This brief collects calculated values of transverse speed of sound, bulk modulus and elastic constant C33 for 11 crystals that contain ruthenium. All calculations were done with CHGNet 0.3.0 in the chgnet package.

```
crystal      structure  transverse speed of sound (km/s)  bulk modulus (GPa)  C33 (GPa)
FeRuBi2O6           R3                               1.6                73.0      73.99
Fe2RuBiO6           R3                               2.0                96.8      91.84
LaScRuBiO6          R3                               2.0               112.4      99.68
TiRu2PbO6           R3                               1.7               141.7     135.37
Li4Co3RuO8        R-3m                               2.8               103.3     140.64
Ti2FeRuO6           R3                               2.0               142.2     146.34
Sc2FeRuO6           R3                               2.6               125.0     147.50
La2AlRuO6       P4/mmm                               2.4               189.7     264.19
Ru3Mo       Cu3Au type                               1.7               268.2     284.45
CsGaRu2O6       P4/mmm                               3.1               153.8     362.03
PtRu2        CdI2 type                               2.1               260.3     383.63
```

In most cases, a crystal whose elastic constant C33 is higher also has a higher bulk modulus. For Li4Co3RuO8 and LaScRuBiO6, the relation is reversed. The elastic constant C33 of Li4Co3RuO8 is higher (140.64 GPa against 99.68 GPa), but its bulk modulus is lower (103.3 GPa against 112.4 GPa). The elastic constant C33 is highest for PtRu2 and lowest for FeRuBi2O6, with values of 383.63 GPa and 73.99 GPa. On average, the elastic constant C33 is 88.50 GPa for the 3 crystals that contain bismuth, and 233.02 GPa for the rest.